Point defects in crystals that contain gallium: change in volume per atom and maximum gap near the Fermi level

This table holds calculated change in volume per atom and maximum gap near the Fermi level for 7 point defects in crystals that contain gallium. The calculations used PBEsol and were run in the unnamed code.

```
crystal       crystal structure                      defect  change in volume (%)  max. gap near the Fermi level (eV)
Sc3Ga2InN6                 P3m1   S-doped, cell of 48 atoms                   2.4                                 1.0
Sc4Al2GaInN8               P2/m  Zn-doped, cell of 32 atoms                   1.0                                 0.9
Ga2AsP                    P-4m2  Sb-doped, cell of 32 atoms                   1.5                                 0.8
LuGaO3                   P6_3cm  Sn-doped, cell of 30 atoms                   0.5                                 2.1
GaP                 zinc blende                     3.7% Se                   0.9                                 0.5
GaAgTe2                   I-42d  Zn-doped, cell of 32 atoms                  -0.6                                 0.3
InGaZnO4                    R3m   V-doped, cell of 28 atoms                  -2.1                                 1.4
```

The change in volume per atom ranges from -2.1 % for V-doped InGaZnO4 to 2.4 % for S-doped Sc3Ga2InN6. Knowing the maximum gap near the Fermi level of a crystal here says little about its change in volume per atom.